### Surface energy and mean nearest-neighbour distance of films with (010) faces that contain carbon

For 9 films with (010) faces that contain carbon I have put together the surface energy and mean nearest-neighbour distance below. None of these numbers are measured. They come from PET-OMat-S calculations run in UPET.

| crystal | crystal structure | film | surface energy (J/m²) | mean nearest-neighbour distance (Å) |
|---|---|---|---|---|
| Si2GeC(010) | Cm | 5.1 Å | 1.143 | 1.9991 |
| SiGeC(010) | Imm2 | 5.1 Å | 1.520 | 2.0142 |
| Ta3CN2(010) | Amm2 | 4.6 Å | 2.730 | 2.0145 |
| Ti2VCN2(010) | Immm | 6.2 Å | 1.153 | 2.0549 |
| TiTa3NbC5(010) | Imm2 | 8.9 Å | 1.235 | 2.1521 |
| Nb3CN2(010) | Immm | 6.6 Å | 1.061 | 2.1567 |
| Ta2NbC3(010) | Immm | 9.0 Å | 1.160 | 2.1609 |
| Ta4WC5(010) | Immm | 4.4 Å | 1.247 | 2.1694 |
| Zr2SiC(010) | Pmc2_1 | 5.0 Å | 1.891 | 2.3324 |

The surface energy is highest for Ta3CN2(010) (2.730 J/m²) and lowest for Nb3CN2(010) (1.061 J/m²). If you sort the crystals by mean nearest-neighbour distance, the surface energy jumps around without any clear trend.